Computed elastic constant C13, minimum optical phonon frequency and elastic constant C11 for crystals that contain platinum

The elastic constant C13, minimum optical phonon frequency and elastic constant C11 of 14 crystals that contain platinum are given below. Each value is a calculated result. The calculations used PBEsol in the unnamed code.

```
crystal        structure  C13 (GPa)  min. optical phonon at Γ (cm⁻¹)  C11 (GPa)
SrGa3Pt             I4mm         67                            71.91     118.55
PtSe            P4_2/mmc        114                            90.49     164.58
Sc4GaPt3            R-3m         91                            14.25     200.59
TiAlPt2             P4mm        131                            85.40     202.14
LuPt4P2         P4_2/mnm        170                            25.29     242.34
ZnAgPt2           P4/mmm        172                            95.64     251.40
Ti2Al2Cu2PtRh      P-4m2        168                            63.07     276.18
Al6Co3PtRu2       P4/mmm        141                            65.26     280.21
Al3NiPtIr           P4mm        187                            73.92     287.50
Co3Ni2Pt        I4_1/amd        196                            90.13     331.99
Ta2Al3Pt            R-3m        117                            89.39     335.88
Al5Co4Pt          P4/mmm        151                            63.00     349.97
TaPt6Mo            P-6m2        198                            79.07     480.17
CuPtIrRu            P4mm        202                            99.78     555.59
```

Of all crystals here, CuPtIrRu has the highest elastic constant C11. Its value is 555.59 GPa. The lowest elastic constant C11 is that of SrGa3Pt, at 118.55 GPa. The elastic constant C13 mostly grows with the elastic constant C11. A few crystals may break this pattern. An exception: Ta2Al3Pt has an elastic constant C11 of 335.88 GPa, above the 242.34 GPa of LuPt4P2. Its elastic constant C13, 117 GPa, is lower than the 170 GPa of LuPt4P2. Compare Co3Ni2Pt with Ta2Al3Pt. Their elastic constants C11 are close, 331.99 GPa and 335.88 GPa. Their elastic constants C13 are not, 196 GPa and 117 GPa.